### Bulk modulus, volume per atom and transverse speed of sound computed for crystals that contain fluorine

For 12 crystals that contain fluorine, the bulk modulus, volume per atom and transverse speed of sound were calculated at the MACE-MPA-0 level using MACE 0.3.16. The results are collected in the following table. The mean atomic mass is not a result of the calculations. It follows directly from the chemical formula.

| crystal | mean atomic mass (u) | bulk modulus (GPa) | volume per atom (Å³) | transverse speed of sound (km/s) |
|---|---|---|---|---|
| RbF (rock salt) | 52 | 23.15 | 23.39 | 1.9 |
| Na4ClF3 (Pm-3m) | 23 | 35.47 | 16.55 | 2.8 |
| CsMnF3 (cubic perovskite) | 49 | 53.90 | 17.13 | 2.5 |
| RbMnF3 (cubic perovskite) | 39 | 54.48 | 16.24 | 2.8 |
| KMnF3 (cubic perovskite) | 30 | 58.46 | 15.64 | 3.1 |
| MnTlF3 (cubic perovskite) | 63 | 59.65 | 16.18 | 2.0 |
| ZrMnF6 (Fm-3m) | 33 | 82.44 | 18.28 | 2.9 |
| ZrNiF6 (Fm-3m) | 33 | 83.88 | 16.57 | 3.4 |
| MgMn3F8 (Immm) | 28 | 84.23 | 13.41 | 2.9 |
| MgZn3F8 (Immm) | 31 | 93.03 | 12.06 | 3.1 |
| MgZn2CoF8 (P-1) | 30 | 95.25 | 12.09 | 3.1 |
| NiHgF3 (cubic perovskite) | 63 | 106.39 | 13.50 | 2.2 |

The bulk modulus and the volume per atom tend to run in opposite directions: where the bulk modulus is higher, the volume per atom is usually smaller. Compare ZrMnF6 and Na4ClF3: the bulk modulus is 82.44 GPa for ZrMnF6 and 35.47 GPa for Na4ClF3, so ZrMnF6 has the higher bulk modulus. Its volume per atom, however, is larger: 18.28 Å³ against 16.55 Å³. In the series KMnF3 58.46 GPa, RbMnF3 54.48 GPa, CsMnF3 53.90 GPa, one element moves down a group of the periodic table, and the bulk modulus falls at each step.